# Maximum gap near the Fermi level and substitution energy for point defects in crystals that contain fluorine

Covered here: 11 point defects in crystals that contain fluorine, each with its maximum gap near the Fermi level and substitution energy as calculated by PBE in VASP 6.6.1.

```json
[
  {"crystal": "CsKGaAgF6", "crystal structure": "F-43m", "defect": "Ba-doped, cell of 40 atoms", "max. gap near the Fermi level (eV)": 2.254, "substitution energy (eV)": -1.4},
  {"crystal": "Cs2NaInF6", "crystal structure": "Fm-3m", "defect": "Ca-doped, cell of 40 atoms", "max. gap near the Fermi level (eV)": 4.906, "substitution energy (eV)": -0.8},
  {"crystal": "KZnF3", "crystal structure": "cubic perovskite", "defect": "Cd-doped, cell of 40 atoms", "max. gap near the Fermi level (eV)": 3.501, "substitution energy (eV)": 0.7},
  {"crystal": "KCaCO3F", "crystal structure": "P-6m2", "defect": "Ba-doped, cell of 28 atoms", "max. gap near the Fermi level (eV)": 4.083, "substitution energy (eV)": 0.9},
  {"crystal": "PbF2", "crystal structure": "fluorite", "defect": "Si-doped, cell of 24 atoms", "max. gap near the Fermi level (eV)": 2.862, "substitution energy (eV)": 1.1},
  {"crystal": "KAuF4", "crystal structure": "I4/mcm", "defect": "Cl-doped, cell of 24 atoms", "max. gap near the Fermi level (eV)": 2.253, "substitution energy (eV)": 1.5},
  {"crystal": "CsKF2", "crystal structure": "P4/mmm", "defect": "Tl-doped, cell of 32 atoms", "max. gap near the Fermi level (eV)": 4.529, "substitution energy (eV)": 1.7},
  {"crystal": "GaF3", "crystal structure": "R-3c", "defect": "Fe-doped, cell of 32 atoms", "max. gap near the Fermi level (eV)": 1.833, "substitution energy (eV)": 1.8},
  {"crystal": "Sc2H3F3", "crystal structure": "R32", "defect": "Cl-doped, cell of 32 atoms", "max. gap near the Fermi level (eV)": 3.224, "substitution energy (eV)": 2.8},
  {"crystal": "CaSnF6", "crystal structure": "R-3", "defect": "In-doped, cell of 32 atoms", "max. gap near the Fermi level (eV)": 5.290, "substitution energy (eV)": 3.6},
  {"crystal": "KMgF3", "crystal structure": "cubic perovskite", "defect": "Bi-doped, cell of 35 atoms", "max. gap near the Fermi level (eV)": 4.768, "substitution energy (eV)": 7.5}
]
```

In this set, knowing the substitution energy of a crystal says little about its maximum gap near the Fermi level. Values of maximum gap near the Fermi level range from 1.833 eV for Fe-doped GaF3 up to 5.290 eV for In-doped CaSnF6. Neutral defects only, with energies for atoms exchanged with the pure elements.